## Table of Poisson's ratio and bulk modulus for crystals of the Cu3Au type

Below are the Poisson's ratio and bulk modulus of 14 crystals of the Cu3Au type. These were computed, not measured. We used PBEsol as run in VASP 6.6.1. No calculation was needed for the mean atomic mass. The formula fixed it.

| crystal | Poisson's ratio | mean atomic mass (u) | bulk modulus (GPa) |
|---|---|---|---|
| Li3Sc | 0.378 | 16 | 23.1 |
| Mg3Sc | 0.334 | 29 | 45.3 |
| Mg3Ni | 0.280 | 33 | 61.1 |
| ScNi3 | 0.293 | 55 | 165.1 |
| FeNi3 | 0.293 | 58 | 222.3 |
| Zn3Ni | 0.340 | 64 | 136.1 |
| Sr3Li | 0.327 | 67 | 12.2 |
| Ca3Pb | 0.160 | 82 | 29.1 |
| TaFe3 | 0.342 | 87 | 246.2 |
| Co3W | 0.268 | 90 | 305.2 |
| Zn3Pb | 0.444 | 101 | 57.5 |
| La3Sn | 0.263 | 134 | 48.5 |
| NaTl3 | 0.366 | 159 | 30.3 |
| NiAu3 | 0.419 | 162 | 184.0 |

Zn3Pb had the highest Poisson's ratio in the table, 0.444. Ca3Pb had the lowest, 0.160. In these crystals, the Poisson's ratio did not follow the mean atomic mass in any clear way.